**Calculated maximum zone-centre phonon frequency without LO shift, formation energy and density of states near the Fermi level of crystals that contain germanium**

My calculations with LDA in the unnamed code gave the maximum zone-centre phonon frequency without LO shift, formation energy and density of states near the Fermi level of the 11 crystals that contain germanium shown in the table.

| crystal | max. phonon at Γ, no LO shift (cm⁻¹) | formation energy (eV/atom) | DOS within 0.2 eV of the Fermi level (states/eV per atom) |
|---|---|---|---|
| PdGeAs (half-Heusler) | 171.9 | -0.2207 | 0.533 |
| GePb3 (P2/m) | 162.2 | 0.1147 | 0.539 |
| CaGe (Cmcm) | 229.9 | -0.7624 | 0.440 |
| CoNiPd2Ge4 (Pm) | 288.6 | -0.3973 | 0.314 |
| Ti4Ge3C (P-43m) | 625.9 | 0.2486 | 0.786 |
| Pt2SiGe (Pmc2_1) | 389.4 | -0.6102 | 0.228 |
| Ru3Ge (P6_3/mmc) | 264.6 | 0.1240 | 1.446 |
| BaGe (Cmcm) | 197.3 | -0.6826 | 0.311 |
| PtGeAs (half-Heusler) | 167.1 | -0.2801 | 0.451 |
| NiGeAs (half-Heusler) | 188.5 | -0.1753 | 0.575 |
| CuGeAs (half-Heusler) | 157.4 | 0.0937 | 0.228 |

I also looked at the series NiGeAs 0.575 states/eV per atom, PdGeAs 0.533 states/eV per atom, PtGeAs 0.451 states/eV per atom. Here a single element is replaced by the next one down its group, and each replacement lowers the density of states near the Fermi level. When I compared the formation energy with the density of states near the Fermi level, a higher formation energy was most of the time linked to a higher density of states near the Fermi level. I noticed at least one case that does not fit. With 0.0937 eV/atom, the formation energy of CuGeAs is higher than the -0.7624 eV/atom of CaGe, but the density of states near the Fermi level of CuGeAs is lower, at 0.228 states/eV per atom against 0.440 states/eV per atom.